**Exercise: minimum direct gap, mean nearest-neighbour distance and surface energy across films that contain carbon**

Using VASP with PBEsol, minimum direct gap, mean nearest-neighbour distance and surface energy were computed for 9 films that contain carbon, and these values make up the table below.

\begin{tabular}{lrrrrr}
\hline
crystal & crystal structure & film & minimum direct gap (eV) & mean nearest-neighbour distance (Å) & surface energy (J/m²) \\
\hline
Li2CO3(001) & C2/c & 8.4 Å & 5.20 & 1.4870 & 0.20 \\
KLaC2O6(010) & Cm & 7.8 Å & 4.22 & 1.5363 & 0.33 \\
KCSN(010) & Pbcm & 16.4 Å & 4.14 & 1.7188 & 0.18 \\
CaMgC2N4(010) & C2/m & 3.4 Å & 3.86 & 1.4622 & 0.46 \\
Al2CO(11-20) & P-6m2 & 6.9 Å & 2.48 & 1.9251 & 1.32 \\
HfSiC2(11-20) & P3m1 & 6.7 Å & 1.24 & 1.9025 & 1.63 \\
Si2GeC(11-20) & R3m & 3.5 Å & 1.04 & 1.9375 & 0.89 \\
TiSiC2(11-20) & P3m1 & 6.5 Å & 0.84 & 1.8662 & 2.09 \\
LaLuCO(11-20) & R3m & 3.6 Å & 0.40 & 2.1716 & 1.12 \\
\hline
\end{tabular}

As a rule, though not without exceptions, a higher surface energy goes with a smaller minimum direct gap in this table. Al2CO(11-20) runs against this trend. Its surface energy is higher than that of Si2GeC(11-20) (1.32 J/m² against 0.89 J/m²), yet its minimum direct gap is larger (2.48 eV against 1.04 eV).